**Formation energy and minimum direct gap computed for crystals of space group Cm**

Listed below are 17 crystals of space group Cm with their formation energy and minimum direct gap, as calculated with PBE+D3(BJ) in VASP.

| crystal | formation energy (eV/atom) | minimum direct gap (eV) |
|---|---|---|
| Al6Se5S | -0.70 | 1.556 |
| Mo3Te2Se3S | -0.58 | 1.180 |
| CdSn5O6 | -1.28 | 1.274 |
| HfSn2Se5S | -0.68 | 0.545 |
| AlB5P2N4 | -0.44 | 1.149 |
| AlB3PN3 | -0.56 | 1.398 |
| NbBr2Cl2 | -1.25 | 0.913 |
| CaMgBr2Cl2 | -2.12 | 4.479 |
| ZrHfSeS3 | -1.59 | 0.616 |
| Ta2NiP3F3 | -1.10 | 0.314 |
| HfSn2Se2S4 | -0.80 | 0.917 |
| Zr2SeS3 | -1.41 | 0.436 |
| HfPt2Se5S | -0.69 | 0.677 |
| Bi3SbTe4Se2 | -0.25 | 0.263 |
| GaB5P2N4 | -0.32 | 1.408 |
| Hf4Se7S | -1.38 | 0.363 |
| Mo4Te3SeS4 | -0.64 | 0.575 |

In these data, the formation energy did not follow the minimum direct gap in any recognisable way.